# Defect formation energy and maximum shift of a host atom of lithium interstitials

We calculate the defect formation energy and maximum shift of a host atom of 8 lithium interstitials with MACE-MPA-0+D3(BJ), using MACE 0.3.16, and collect the results in the table below.

```
crystal	crystal structure	defect	defect formation energy (eV)	max. shift of a host atom (Å)
NaLiNb2O6	R3	Li interstitial, cell of 41 atoms	-2.0	0.411
WMoS4	R3m	Li interstitial, cell of 25 atoms	-1.6	0.116
Ga4Se3S	P3m1	Li interstitial, cell of 33 atoms	-1.4	0.082
GaSe	P-6m2	Li interstitial, cell of 33 atoms	-1.4	0.114
TiO2	P4_2/mnm	Li interstitial, −1.2% biaxial strain in the (001) plane, cell of 25 atoms	-1.4	0.239
MgCl2	CdI2 type	Li interstitial, cell of 28 atoms	-1.3	0.193
Ga4Te3Se	P3m1	Li interstitial, +2.25% biaxial strain in the (0001) plane, cell of 33 atoms	-0.9	0.056
Na7Al3O8	P-1	Li interstitial, cell of 37 atoms	0.2	1.434
```

With 0.2 eV, the Li interstitial in Na7Al3O8 tops the table in defect formation energy, and the Li interstitial in NaLiNb2O6 comes last with −2.0 eV. The maximum shift of a host atom and the defect formation energy show no clear relation in this table. Each defect is neutral, and its energy refers to exchange of atoms with the pure elements.